What follows is a table of 15 crystals that contain germanium. For each, the effective hole mass, mean nearest-neighbour distance and band gap come from calculations with rev-vdW-DF2, carried out in VASP.

| crystal | hole mass (mₑ) | mean nearest-neighbour distance (Å) | band gap (eV) |
|---|---|---|---|
| Ge3Sb2O9 (P6_3/m) | 1.6 | 1.7967 | 2.922 |
| SiGe3O8 (C2/m) | 1.3 | 1.8349 | 2.099 |
| GeF2 (P2_12_12_1) | 2.4 | 1.9081 | 4.083 |
| TiGeO3 (P4mm) | 0.6 | 1.9165 | 1.630 |
| GeO (Pmn2_1) | 0.5 | 1.9422 | 1.218 |
| Ge2NCl (Pmn2_1) | 0.8 | 2.1507 | 0.832 |
| GeSnS2 (Cmc2_1) | 0.4 | 2.4847 | 0.789 |
| Ge2SeS (P2_1/c) | 0.6 | 2.4912 | 0.869 |
| GeSnS2 (P1) | 0.4 | 2.5135 | 0.922 |
| GeSn3S8 (P2/m) | 0.9 | 2.5323 | 0.831 |
| Ge8TeSe4S3 (Pm) | 0.5 | 2.5334 | 0.693 |
| SrGeCl4 (P4/nmm) | 1.4 | 2.6742 | 3.035 |
| GeBiSbSe4 (Cm) | 0.2 | 2.7865 | 0.312 |
| ScGe2SbTe5 (P3m1) | 0.1 | 2.9319 | 0.405 |
| Y2GeSb2Te7 (P3m1) | 0.4 | 3.0084 | 0.523 |

Crystals with a larger band gap tend to have a larger effective hole mass as well. The tendency does not hold everywhere. Compared with GeSn3S8, GeO has a larger band gap (1.218 eV against 0.831 eV) but a smaller effective hole mass (0.5 mₑ against 0.9 mₑ).

The largest effective hole mass belongs to GeF2 (2.4 mₑ), while ScGe2SbTe5 has the smallest (0.1 mₑ). Of the crystals in the table, 3 contain tellurium. Their mean effective hole mass is 0.3 mₑ, against 0.9 mₑ for the others.